We calculate the densities of 14 crystals of three elements. We use r2SCAN and run the calculations in VASP 6.6.1. The table below shows the results. The formula fixes the mean atomic mass. The calculations do not produce it.

| crystal | density (g/cm³) | mean atomic mass (u) |
|---|---|---|
| In2CdS4 (I-42m) | 4.3 | 67.2 |
| Sn2TeSe (R-3m) | 6.2 | 111.0 |
| CsRb3Au4 (Im-3m) | 6.8 | 147.1 |
| Zn2SnO4 (Imma) | 6.4 | 44.8 |
| Ti2CN (P3m1) | 5.1 | 30.4 |
| Cs2Pd3Se4 (Fmmm) | 5.6 | 100.1 |
| Cu3AgBr4 (Pm-3m) | 6.2 | 77.3 |
| Ta3NbN4 (C2/c) | 13.5 | 86.5 |
| TiGaN2 (P4/mmm) | 6.2 | 36.4 |
| SiPbO4 (I4_1md) | 7.6 | 49.9 |
| Zr4HfN5 (I4/m) | 8.5 | 61.3 |
| CsW3Cl9 (P-3) | 4.8 | 77.2 |
| Al4InP5 (R3m) | 2.9 | 37.8 |
| KOs2S6 (Fd-3m) | 4.8 | 68.0 |

In this table the mean atomic mass and the density show no clear relation. The density ranges from 2.9 g/cm³ for Al4InP5 to 13.5 g/cm³ for Ta3NbN4. Group the crystals. Those that contain nitrogen (4 of them) average 8.3 g/cm³ in density. The remaining ones average 5.6 g/cm³.